## Density, Debye temperature and elastic constant C11 in crystals of space group R3m

For 9 crystals of space group R3m, density, Debye temperature and elastic constant C11 were calculated with AM05, using SIESTA. The results are collected below.

| crystal | density (g/cm³) | elastic Debye temperature (K) | C11 (GPa) |
|---|---|---|---|
| BaTiO3 | 6.01 | 474.6 | 267 |
| AlInO3 | 5.68 | 580.6 | 285 |
| MgSnN2 | 4.91 | 441.7 | 209 |
| MgHgS2 | 4.89 | 213.0 | 85 |
| GaAlSb2 | 4.81 | 273.3 | 99 |
| KLaBrN | 4.46 | 247.9 | 83 |
| GaAlAs2 | 4.40 | 357.2 | 133 |
| Mg2Zn3Se5 | 4.28 | 248.5 | 81 |
| MgGeN2 | 4.23 | 561.9 | 235 |

AlInO3 has the highest Debye temperature in the table (580.6 K), and MgHgS2 has the lowest Debye temperature (213.0 K). Crystals with higher Debye temperatures mostly have higher elastic constants C11 as well. Compare Mg2Zn3Se5 and MgHgS2. With 248.5 K, the Debye temperature of Mg2Zn3Se5 is higher than the 213.0 K of MgHgS2, yet its elastic constant C11, 81 GPa, is lower than 85 GPa.